The table below lists mean nearest-neighbour distance, band gap and formation energy for 7 crystals of space group Pmn2_1 that contain selenium, calculated with rev-vdW-DF2 in CP2K.

| crystal | mean nearest-neighbour distance (Å) | band gap (eV) | formation energy (eV/atom) |
|---|---|---|---|
| CdSe4S | 2.4080 | 0.3 | 0.0260 |
| PbSe4S | 2.4178 | 0.0 | -0.0134 |
| WSnSe4 | 2.5631 | 0.0 | -0.2597 |
| Ge2SeS | 2.5369 | 0.9 | -0.3723 |
| CaSe4S | 2.4543 | 0.4 | -0.4296 |
| Bi2Se2IBr | 2.9234 | 1.3 | -0.6138 |
| Mo2SeS3 | 2.4438 | 0.8 | -0.9417 |

In most pairs of crystals, the one with the higher formation energy has the smaller band gap. An exception: CdSe4S has a formation energy of 0.0260 eV/atom against -0.2597 eV/atom for WSnSe4, so the higher value, but a band gap of 0.3 eV against 0.0 eV, which is larger.